### Computed densities of states near the Fermi level for a set of crystals that contain silicon

We begin with a table of 6 crystals that contain silicon and their densities of states near the Fermi level. The values come from calculations with rev-vdW-DF2, carried out in CP2K 2026.2. Before these calculations, the structures had been relaxed with another method, r2SCAN. The mean atomic mass follows from the formula alone, so it is not among the calculated results.

```
crystal     structure  mean atomic mass (u)  DOS within 0.2 eV of the Fermi level (states/eV per atom)
Si5C3              Cm                  22.1                                                       0.11
Si5GeC4          Imm2                  26.1                                                       0.07
TaSi4C5          P3m1                  35.3                                                       0.28
Si3Ge2PbC2       Cmm2                  57.6                                                       0.27
Nb4WSi5          R-3m                  69.6                                                       0.64
Ru3WSi2        P4/mmm                  90.5                                                       0.37
```

There is a tendency in the table for the density of states near the Fermi level to be higher where the mean atomic mass is higher. Si5GeC4 and Si5C3 are one example that goes against this tendency. Si5GeC4 has the higher mean atomic mass (26.1 u against 22.1 u), but its density of states near the Fermi level is lower: 0.07 states/eV per atom against 0.11 states/eV per atom. Of all the crystals listed, Nb4WSi5 has the highest density of states near the Fermi level, at 0.64 states/eV per atom. The lowest density of states near the Fermi level belongs to Si5GeC4, at 0.07 states/eV per atom.